Basal-plane product of resistivity and mean free path, c-axis Drude plasma energy, density of states near the Fermi level and formation energy for a set of crystals that contain molybdenum

We calculated the basal-plane product of resistivity and mean free path, c-axis Drude plasma energy, density of states near the Fermi level and formation energy of 16 crystals that contain molybdenum. The method was PBEsol, and the program was the unnamed code.

| crystal | structure | basal-plane product of resistivity and mean free path (×10⁻¹⁶ Ω m²) | c-axis Drude plasma energy (eV) | DOS within 0.2 eV of the Fermi level (states/eV per atom) | formation energy (eV/atom) |
|---|---|---|---|---|---|
| W2MoC3 | P-6m2 | 19.4 | 3.4 | 0.2 | -0.24 |
| TaWMoP3 | P3m1 | 13.9 | 5.2 | 0.4 | -0.75 |
| TiAlWMo | P4mm | 13.7 | 2.2 | 0.6 | -0.20 |
| ZrMoGe2 | R-3m | 13.0 | 2.5 | 0.7 | -0.22 |
| Mo2AsP | P-6m2 | 12.8 | 6.0 | 0.4 | -0.53 |
| HfMoPC | P3m1 | 12.7 | 1.3 | 0.4 | -0.54 |
| NbMo2CN2 | P3m1 | 12.2 | 3.2 | 0.3 | -0.64 |
| Mo2AsN | P-6m2 | 12.2 | 6.3 | 0.5 | -0.26 |
| TiTaMo | P3m1 | 9.5 | 6.0 | 1.1 | -0.09 |
| TaMoC2 | P-3m1 | 8.8 | 4.8 | 0.6 | -0.13 |
| Ti3Cu2Mo | P4/mmm | 7.8 | 3.7 | 1.2 | -0.10 |
| VMo2N3 | R32 | 7.7 | 6.7 | 0.5 | -0.82 |
| Pt2WMo | P4/mmm | 6.8 | 5.5 | 0.8 | -0.25 |
| TiTaMo2 | P4mm | 5.7 | 6.0 | 1.0 | -0.09 |
| TiNbMo | I4mm | 5.7 | 4.3 | 1.4 | -0.07 |
| MoB2 | P6/mmm | 5.5 | 9.1 | 0.5 | -0.34 |

- The formation energy ranges from -0.82 eV/atom for VMo2N3 to -0.07 eV/atom for TiNbMo.
- Crystals with a higher density of states near the Fermi level mostly have a higher formation energy as well. There are exceptions.
- Compare VMo2N3 and W2MoC3: density of states near the Fermi level 0.5 states/eV per atom and 0.2 states/eV per atom, formation energy -0.82 eV/atom and -0.24 eV/atom. Here the crystal with the higher density of states near the Fermi level has the lower formation energy, against the trend.
- Split the table in two. The 3 crystals that contain phosphorus have a mean formation energy of -0.61 eV/atom. The remaining ones average -0.27 eV/atom.